### Calculated maximum shift of a host atom and outward shift of the neighbours of point defects in crystals that contain boron

Below are 16 point defects in crystals that contain boron with their maximum shift of a host atom and outward shift of the neighbours. All values were calculated with SevenNet-l3i5 using SevenNet 0.13.0.

```
crystal    crystal structure                                                          defect  max. shift of a host atom (Å)  mean outward shift of neighbours (Å)
B3BiO6                    C2                       O vacancy (site 2 of 3), cell of 29 atoms                           0.59                                −0.140
Mg2VBO6                   R3                                     B vacancy, cell of 39 atoms                           0.57                                 0.570
KBe2BO3F2                R32                                     F vacancy, cell of 35 atoms                           0.51                                 0.510
NaMgBO3                 C2/c                             Mg-on-Na antisite, cell of 36 atoms                           0.46                                −0.145
AlB5N6                  P31m                       B vacancy (site 2 of 2), cell of 35 atoms                           0.18                                 0.115
MoB2                    R-3m                                    Mo vacancy, cell of 23 atoms                           0.16                                −0.023
MgScB4                  Pmmm                       B vacancy (site 2 of 2), cell of 23 atoms                           0.15                                 0.150
B6PN5                     R3                               B-on-P antisite, cell of 48 atoms                           0.13                                −0.129
GaBP2                    R3m                              P-on-Ga antisite, cell of 28 atoms                           0.09                                −0.021
FeCo2NiB4               Amm2  B vacancy (next to 2 B, 3 Co, 2 Fe and 2 Ni), cell of 23 atoms                           0.07                                −0.007
AlGa2BN4                  Pm               Al-on-Ga antisite (site 2 of 2), cell of 32 atoms                           0.06                                −0.055
Cr3MoB4                 Amm2                      Cr vacancy (site 2 of 2), cell of 23 atoms                           0.03                                 0.000
Zr2HfMoB8               Pmmm               Mo-on-Zr antisite (site 1 of 2), cell of 24 atoms                           0.03                                −0.022
HfB2                  P6/mmm                                    Hf vacancy, cell of 23 atoms                           0.02                                −0.002
EuB6                   Pm-3m                                    Eu vacancy, cell of 27 atoms                           0.01                                −0.007
CeB6                   Pm-3m                                    Ce vacancy, cell of 27 atoms                           0.00                                −0.002
```

The B vacancy in Mg2VBO6 comes out on top for outward shift of the neighbours with 0.570 Å, while the Mg-on-Na antisite in NaMgBO3 sits at the bottom with −0.145 Å. Sorting by outward shift of the neighbours doesn't bring the maximum shift of a host atom into any clear order here. The mean outward shift of the neighbours is 0.199 Å across the 4 crystals that contain oxygen, compared with 0.000 Å across the others.